Listed below are the basal-plane Drude plasma energy, longitudinal speed of sound, elastic constant C33 and elastic constant C12 of 10 crystals that contain rhodium, each of them calculated at the r2SCAN level with the unnamed plane-wave code.

| crystal | structure | basal-plane Drude plasma energy (eV) | longitudinal speed of sound (km/s) | C33 (GPa) | C12 (GPa) |
|---|---|---|---|---|---|
| TaCo2Rh | P4/mmm | 4.58 | 6.0 | 407.94 | 213.21 |
| TiAl2Rh | P-6m2 | 5.22 | 6.6 | 265.53 | 78.18 |
| TaAl2Rh | P4/mmm | 5.85 | 5.6 | 240.99 | 154.46 |
| Cu2AgRh | P4/mmm | 5.99 | 4.7 | 200.87 | 61.82 |
| AlRh | NiAs type | 6.02 | 6.1 | 355.00 | 102.85 |
| PtRhMo2 | P4mm | 6.52 | 5.4 | 405.25 | 98.00 |
| AlRh | P3m1 | 7.06 | 5.8 | 360.15 | 98.33 |
| TaRhRu2 | P4/mmm | 7.06 | 5.9 | 411.82 | 235.11 |
| RhRu3 | P-6m2 | 8.11 | 6.7 | 628.63 | 198.21 |
| PtRhIr2 | I4/mmm | 8.76 | 5.3 | 496.67 | 225.48 |

In most cases, a crystal whose basal-plane Drude plasma energy is higher than that of another also has the higher elastic constant C33 of the two, though some pairs depart from this pattern. Cu2AgRh runs against this tendency: its basal-plane Drude plasma energy of 5.99 eV is higher than that of TaCo2Rh (4.58 eV), yet its elastic constant C33, 200.87 GPa, is lower than the 407.94 GPa found for TaCo2Rh. The highest basal-plane Drude plasma energy in the table is found for PtRhIr2, namely 8.76 eV, and the lowest for TaCo2Rh, namely 4.58 eV.